Here we have 12 crystals that contain magnesium, and for each of them the transverse speed of sound, Poisson's ratio, formation energy and bulk modulus as calculated with PBE. The calculations were run in the unnamed code.

```
crystal             transverse speed of sound (km/s)  Poisson's ratio  formation energy (eV/atom)  bulk modulus (GPa)
Mg3ZnO4 (P2/m)                                   4.8            0.233                       -2.33              152.93
Mg3ZnSn2O8 (R-3m)                                3.5            0.311                       -2.02              142.13
MgZn3Cd2O6 (P31m)                                2.4            0.368                       -1.46              110.57
Ca3Mg3N4 (P2/m)                                  4.0            0.274                       -0.66               75.52
Sr3Mg3N4 (P2/m)                                  3.0            0.294                       -0.53               67.27
Mg3ZnSe4 (Pm-3m)                                 2.9            0.240                       -1.02               62.70
MgGeAs2 (Pna2_1)                                 2.5            0.293                       -0.27               51.70
MgPb2Te2Se (P-3m1)                               1.8            0.276                       -0.59               43.76
MgZnCdTe3 (P3m1)                                 1.8            0.321                       -0.59               36.60
La4Mg3Zn (Im-3m)                                 2.1            0.252                       -0.15               36.16
Li4Mg3Bi (Im-3m)                                 2.5            0.226                       -0.20               28.12
LiMg (CsCl type)                                 3.6            0.229                       -0.07               25.74
```

Of all the crystals listed, Mg3ZnO4 has the highest bulk modulus (152.93 GPa) and LiMg the lowest (25.74 GPa). As a rule, though not a strict one, the crystals with a higher bulk modulus are those with a lower formation energy. The tendency does not always hold. For MgGeAs2 the bulk modulus is 51.70 GPa, for MgZnCdTe3 it is 36.60 GPa. The formation energy of MgGeAs2 is -0.27 eV/atom, which is higher than the -0.59 eV/atom of MgZnCdTe3. The 3 crystals that contain oxygen have a mean bulk modulus of 135.21 GPa, the others one of 47.51 GPa.